I ran MACE-MPA-0 calculations in MACE 0.3.16 for 8 crystals with the rock-salt structure that contain sulfur, and the table collects their lattice parameter a, transverse speed of sound and longitudinal speed of sound.

```
crystal   a (Å)  transverse speed of sound (km/s)  longitudinal speed of sound (km/s)
MgS      5.2147                              4.32                               7.293
YS       5.5399                              3.18                               5.702
ZnS      5.0925                              3.07                               5.461
GeS      5.4565                              2.74                               5.161
CdS      5.5061                              2.31                               4.414
BaS      6.4634                              2.48                               4.335
EuS      5.8573                              2.48                               4.098
HgS      5.5929                              1.51                               3.296
```

Of all entries, BaS has the largest lattice parameter a, at 6.4634 Å, and ZnS has the smallest, at 5.0925 Å. I see a general tendency for a higher longitudinal speed of sound to go with a smaller lattice parameter a. One case against the trend: for YS the longitudinal speed of sound is 5.702 km/s and the lattice parameter a is 5.5399 Å, for GeS the longitudinal speed of sound is 5.161 km/s and the lattice parameter a is 5.4565 Å. The higher longitudinal speed of sound here comes with the larger lattice parameter a. ZnS 5.0925 Å, CdS 5.5061 Å, HgS 5.5929 Å: replacing one element by heavier members of its group raises the lattice parameter a at every step.